# A table of outward shift of the neighbours, maximum shift of a host atom and gap between filled and empty levels for point defects in crystals that contain oxygen

Consider the 10 point defects in crystals that contain oxygen in the table below, whose outward shift of the neighbours, maximum shift of a host atom and gap between filled and empty levels have been obtained from r2SCAN calculations run in VASP.

```
crystal,crystal structure,defect,mean outward shift of neighbours (Å),max. shift of a host atom (Å),gap between filled and empty levels (eV)
Ti3GeO8,Cm,"O vacancy (site 6 of 8), cell of 35 atoms",0.2,0.26,0.000
ScInSi2O7,C2,"O vacancy (site 2 of 4), cell of 32 atoms",0.2,0.84,3.677
Si3SnO8,Immm,"Si vacancy (site 1 of 2), cell of 35 atoms",0.2,0.32,0.000
Ba2ZnWO6,Fm-3m,"Zn-on-W antisite, cell of 40 atoms",0.1,0.14,0.000
HfTi3O8,Cm,"Hf-on-Ti antisite (site 3 of 3), cell of 36 atoms",0.1,0.11,2.874
K2ZrO3,Pnma,"O vacancy (next to 2 Zr), cell of 23 atoms",0.1,0.10,1.338
MgSiO3,R3c,"Si-on-Mg antisite, cell of 40 atoms",0.1,0.21,2.774
ThSO,P4/nmm,"O vacancy, cell of 23 atoms",0.0,0.05,0.543
CrGaO3,R3c,"Ga-on-Cr antisite, cell of 40 atoms",0.0,0.02,2.451
ZrHfO4,P-4m2,"Hf-on-Zr antisite, cell of 48 atoms",0.0,0.02,4.864
```

If we order the crystals by maximum shift of a host atom, the outward shift of the neighbours mostly increases along the list, so a larger maximum shift of a host atom tends to come with a larger outward shift of the neighbours.